# Crystals that contain silver: density of states at the Fermi level and Fermi velocity

Using PBE in FLEUR MaX-R8.1, I worked out the density of states at the Fermi level and Fermi velocity for 6 crystals that contain silver, and these calculated values make up the table below. It should be said that the mean atomic mass is taken from the formula and is not an output of the calculations.

```
crystal   structure  DOS at the Fermi level (states/eV per atom)  mean atomic mass (u)  mean Fermi velocity (×10⁵ m/s)
MgHfTlAg      F-43m                                        0.350                 128.8                           5.252
Ag2Pd          Immm                                        0.302                 107.4                           9.957
MgScTlAg      F-43m                                        0.401                  95.4                           6.613
Ti2CuAg        P4mm                                        0.615                  66.8                           3.759
MgTiTlAg      F-43m                                        0.701                  96.1                           2.608
AgHgPd2        C2/m                                        0.496                 130.3                           5.781
```

The Fermi velocity is highest for Ag2Pd, at 9.957 ×10⁵ m/s, and lowest for MgTiTlAg, at 2.608 ×10⁵ m/s. Crystals whose Fermi velocity is higher mostly turn out to have a lower density of states at the Fermi level. One exception concerns MgScTlAg and MgHfTlAg. The Fermi velocity is higher for MgScTlAg (6.613 ×10⁵ m/s) than for MgHfTlAg (5.252 ×10⁵ m/s), while the density of states at the Fermi level of MgScTlAg, at 0.401 states/eV per atom, is higher than that of MgHfTlAg, at 0.350 states/eV per atom.